Listed are 11 crystals that contain hafnium with their density of states near the Fermi level, formation energy and mean nearest-neighbour distance, each calculated with PW91 in Quantum ESPRESSO.

```
crystal   structure  DOS within 0.2 eV of the Fermi level (states/eV per atom)  formation energy (eV/atom)  mean nearest-neighbour distance (Å)
ZrHfC2        P-6m2                                                      0.157                      −0.802                               2.3336
Hf4C3N        Pm-3m                                                      0.172                      −1.269                               2.3122
ZrHfCN       P4/mmm                                                      0.239                      −1.434                               2.3101
ZrHfN2       P4/mmm                                                      0.321                      −1.788                               2.2829
Zr2HfCN2      P-3m1                                                      0.290                      −1.557                               2.2774
HfTaCN       P4/mmm                                                      0.328                      −1.173                               2.2497
HfNb2N3       P-3m1                                                      0.442                      −1.284                               2.2269
HfNbN          P3m1                                                      0.237                      −1.106                               2.2215
HfNb2CN2      P-3m1                                                      0.385                      −1.173                               2.2172
HfTi2CN2      P-3m1                                                      0.338                      −1.518                               2.1779
HfMoN          P3m1                                                      0.324                      −0.807                               2.1672
```

At the extremes of density of states near the Fermi level stand HfNb2N3 with 0.442 states/eV per atom and ZrHfC2 with 0.157 states/eV per atom. On the whole, the density of states near the Fermi level falls as the mean nearest-neighbour distance rises, though not in every case. The tendency does not hold for HfNb2N3 and HfMoN: the mean nearest-neighbour distance of HfNb2N3 is larger (2.2269 Å against 2.1672 Å), but its density of states near the Fermi level, 0.442 states/eV per atom, is higher than that of HfMoN, 0.324 states/eV per atom. Nearly equal in mean nearest-neighbour distance (2.2269 Å and 2.2215 Å), HfNb2N3 and HfNbN differ clearly in density of states near the Fermi level (0.442 states/eV per atom and 0.237 states/eV per atom). A mean density of states near the Fermi level of 0.355 states/eV per atom holds for the 3 crystals that contain niobium, and one of 0.271 states/eV per atom for the others.